## A look at linear thermal expansion coefficient at 300 K, Debye temperature, Grüneisen parameter and band gap across crystals of three elements

So what's in the table: 7 crystals of three elements, with linear thermal expansion coefficient at 300 K, Debye temperature, Grüneisen parameter and band gap for each, worked out using PBEsol in VASP.

```json
[
  {"crystal": "Y2ZnCu", "structure": "Heusler", "linear thermal expansion at 300 K (×10⁻⁶/K)": 13.08, "elastic Debye temperature (K)": 287, "Grüneisen parameter at 300 K": 1.426, "band gap (eV)": 0.00},
  {"crystal": "HfNbC2", "structure": "P4/mmm", "linear thermal expansion at 300 K (×10⁻⁶/K)": 5.59, "elastic Debye temperature (K)": 643, "Grüneisen parameter at 300 K": 1.796, "band gap (eV)": 0.00},
  {"crystal": "Hf2TiB6", "structure": "R-3m", "linear thermal expansion at 300 K (×10⁻⁶/K)": 4.71, "elastic Debye temperature (K)": 813, "Grüneisen parameter at 300 K": 1.338, "band gap (eV)": 0.00},
  {"crystal": "ZrHf2C3", "structure": "Immm", "linear thermal expansion at 300 K (×10⁻⁶/K)": 5.32, "elastic Debye temperature (K)": 586, "Grüneisen parameter at 300 K": 1.569, "band gap (eV)": 0.00},
  {"crystal": "TiNb3H8", "structure": "Pm-3m", "linear thermal expansion at 300 K (×10⁻⁶/K)": 4.38, "elastic Debye temperature (K)": 594, "Grüneisen parameter at 300 K": 1.140, "band gap (eV)": 0.00},
  {"crystal": "Hf2VB6", "structure": "R-3m", "linear thermal expansion at 300 K (×10⁻⁶/K)": 5.23, "elastic Debye temperature (K)": 781, "Grüneisen parameter at 300 K": 1.444, "band gap (eV)": 0.00},
  {"crystal": "BaSr3Te4", "structure": "Pm-3m", "linear thermal expansion at 300 K (×10⁻⁶/K)": 15.25, "elastic Debye temperature (K)": 199, "Grüneisen parameter at 300 K": 1.467, "band gap (eV)": 1.51}
]
```

Crystals with a higher Debye temperature mostly have a smaller linear thermal expansion coefficient at 300 K. It doesn't hold for Hf2VB6 compared with TiNb3H8. Its Debye temperature is higher (781 K against 594 K), yet its linear thermal expansion coefficient at 300 K, at 5.23 ×10⁻⁶/K, is larger than that of TiNb3H8, at 4.38 ×10⁻⁶/K. Of the crystals listed, 4 contain hafnium. Their Debye temperature averages 706 K, against 360 K for the remaining ones. Hf2TiB6 has the highest Debye temperature here, 813 K. At the other end is BaSr3Te4, with 199 K. Measured band gaps are usually larger than those calculated with PBEsol.